Mean nearest-neighbour distance, band gap and effective electron mass of crystals that contain nitrogen

The mean nearest-neighbour distance, band gap and effective electron mass of 7 crystals that contain nitrogen were computed with r2SCAN+D3(BJ) in VASP. The table collects the results.

```
crystal    structure  mean nearest-neighbour distance (Å)  band gap (eV)  electron mass (mₑ)
Al4PN3         P-6m2                                 1.94            1.6                0.26
AlN         wurtzite                                 1.88            5.0                0.31
AlB3PN3         Pmm2                                 1.54            1.9                0.56
GaBN2          P-6m2                                 1.69            1.7                0.63
GaB3N4          C2/m                                 1.51            1.9                0.69
H4CSN2      P2_12_12                                 1.14            3.4                1.16
FeSn2C6N6        P-3                                 1.36            3.8                1.82
```

Crystals with a larger mean nearest-neighbour distance mostly have a smaller effective electron mass. The tendency does not hold for GaBN2 and AlB3PN3. Although the mean nearest-neighbour distance of GaBN2 is larger (1.69 Å against 1.54 Å), its effective electron mass is larger (0.63 mₑ against 0.56 mₑ). The largest mean nearest-neighbour distance in the table is that of Al4PN3, 1.94 Å. The smallest is that of H4CSN2, 1.14 Å.